Computed maximum zone-centre phonon frequency without LO shift, Poisson's ratio and longitudinal speed of sound of crystals of space group P-4m2

The following maximum zone-centre phonon frequency without LO shift, Poisson's ratio and longitudinal speed of sound of 10 crystals of space group P-4m2 were calculated with VASP at the PBE level.

```
crystal     max. phonon at Γ, no LO shift (cm⁻¹)  Poisson's ratio  longitudinal speed of sound (km/s)
HgCdSe2                                    167.1           0.3554                               3.106
Zn2TeSe                                    183.8           0.2880                               3.937
ZrTiPd2Sn2                                 214.8           0.3101                               4.889
NbGe2Sn                                    262.0           0.4505                               3.450
AlInAs2                                    336.6           0.2672                               4.659
Al2SbP                                     371.2           0.2588                               5.715
YGaN2                                      583.3           0.3712                               5.768
GaBAs2                                     592.6           0.2032                               5.777
Cu3Ag3N2                                   689.8           0.3786                               4.275
GeSiC2                                     762.5           0.1660                               9.495
```

The maximum zone-centre phonon frequency without LO shift ranges from 167.1 cm⁻¹ for HgCdSe2 to 762.5 cm⁻¹ for GeSiC2. As a rule, though not strictly, maximum zone-centre phonon frequencies without LO shift and longitudinal speeds of sound rise together in this table. Cu3Ag3N2 and Al2SbP go against this tendency: Cu3Ag3N2 has the higher maximum zone-centre phonon frequency without LO shift (689.8 cm⁻¹ against 371.2 cm⁻¹), yet its longitudinal speed of sound is lower (4.275 km/s against 5.715 km/s).